Crystals that contain arsenic, calculated Young's modulus, bulk modulus and volume per atom

This table holds calculated Young's modulus, bulk modulus and volume per atom of 9 crystals that contain arsenic. Method: MACE-MPA-0, program: MACE.

| crystal | structure | Young's modulus (GPa) | bulk modulus (GPa) | volume per atom (Å³) |
|---|---|---|---|---|
| Al4In4SbAs7 | Pm | 65.88 | 59.70 | 27.0 |
| Al2GaIn2As5 | C2 | 69.88 | 62.79 | 25.8 |
| AlGa3In2As3P3 | Cm | 85.54 | 69.04 | 24.0 |
| AlIn2AsP2 | Cm | 79.44 | 71.48 | 25.3 |
| Al6GaBAs8 | P3m1 | 85.41 | 78.75 | 22.5 |
| Al3Ga3As4P2 | Pmn2_1 | 98.61 | 79.22 | 22.6 |
| Al5GaAs5P | Cm | 95.59 | 83.17 | 22.9 |
| Al3AsPN | Cm | 96.50 | 94.42 | 17.4 |
| ScRh6AsP3 | P-6 | 117.99 | 181.31 | 14.6 |

Of all crystals here, Al4In4SbAs7 has the largest volume per atom and ScRh6AsP3 the smallest. Crystals with a larger volume per atom mostly have a lower bulk modulus.

The trend fails for Al5GaAs5P against Al6GaBAs8. Volume per atom: 22.9 Å³ and 22.5 Å³. Bulk modulus: 83.17 GPa and 78.75 GPa. So Al5GaAs5P has the larger volume per atom, yet its bulk modulus is higher. Among the 4 crystals that contain indium, the mean volume per atom is 25.5 Å³. Among the others it is 20.0 Å³.